We calculated the band gap, lattice parameter a and density of 11 crystals of space group P-4m2 that contain tellurium with PBEsol in GPAW. The table collects the results. The mean atomic mass follows from the formula and is not a calculated result.

| crystal | band gap (eV) | a (Å) | density (g/cm³) | mean atomic mass (u) |
|---|---|---|---|---|
| Mg4Te3S | 2.1 | 4.45 | 3.5 | 64.01 |
| ZnBeTe2 | 1.6 | 4.12 | 5.5 | 82.40 |
| Mg2TeS | 1.6 | 4.29 | 3.1 | 52.07 |
| Zn4Te3Se | 1.1 | 4.22 | 5.7 | 90.41 |
| MgMnTe2 | 0.6 | 4.49 | 4.4 | 83.61 |
| Cd4Te3Se | 0.5 | 4.52 | 5.9 | 113.93 |
| Pb2TeSe | 0.2 | 4.96 | 6.1 | 155.24 |
| CuAsTe2 | 0.0 | 4.66 | 5.9 | 98.42 |
| NaAgHgTe2 | 0.0 | 4.64 | 6.6 | 117.33 |
| MgFeTe2 | 0.0 | 4.40 | 4.6 | 83.84 |
| Hg4Te3Se | 0.0 | 4.56 | 7.9 | 158.02 |

In the table, the largest lattice parameter a belongs to Pb2TeSe (4.96 Å) and the smallest lattice parameter a to ZnBeTe2 (4.12 Å). As a tendency, a higher mean atomic mass is found together with a larger lattice parameter a. Compared with Zn4Te3Se, Mg4Te3S has the larger lattice parameter a (4.45 Å against 4.22 Å), yet its mean atomic mass is lower, at 64.01 u against 90.41 u. Going down the group in Zn4Te3Se 4.22 Å, Cd4Te3Se 4.52 Å, Hg4Te3Se 4.56 Å, with only one element replaced, the lattice parameter a increases throughout. PBEsol usually gives band gaps smaller than those measured.